Here we compare surface energy, work function and density of states near the Fermi level for 8 films that contain tantalum. The values come from calculations with LDA, run in Quantum ESPRESSO.

| crystal | crystal structure | film | surface energy (J/m²) | work function (eV) | DOS within 0.2 eV of the Fermi level (states/eV per atom) |
|---|---|---|---|---|---|
| Ta2NbC3(10-10) | P-3m1 | 5.4 Å | 3.90 | 4.545 | 0.365 |
| TiTaSi4(010) | P2_1/m | 5.3 Å | 1.85 | 4.762 | 0.482 |
| TiTaAl4(010) | Amm2 | 7.7 Å | 2.03 | 4.559 | 0.502 |
| Ta2VCN2(010) | Amm2 | 13.4 Å | 3.96 | 4.478 | 0.572 |
| TaMnGe4(100) | C2/m | 16.3 Å | 1.26 | 4.897 | 0.573 |
| Ta2Ni(101) | I4/mcm | 9.4 Å | 3.16 | 4.541 | 1.055 |
| TiTaW2(010) | Cmm2 | 6.8 Å | 3.04 | 5.000 | 1.229 |
| TaWMo(100) | Fmm2 | 6.3 Å | 4.02 | 4.329 | 1.328 |

Crystals with a larger work function mostly have a lower surface energy. The trend is not strict. TiTaW2(010) goes against this. Its work function is larger than that of TiTaSi4(010), 5.000 eV against 4.762 eV. Yet its surface energy is higher: 3.04 J/m² against 1.85 J/m². The 3 crystals that contain titanium have a mean work function of 4.774 eV. The others average 4.558 eV. A similar work function does not mean a similar surface energy. TiTaAl4(010) and Ta2Ni(101) show this: 4.559 eV and 4.541 eV, but 2.03 J/m² and 3.16 J/m². At the top of the range is TiTaW2(010), with the largest work function: 5.000 eV. At the bottom is TaWMo(100), with 4.329 eV.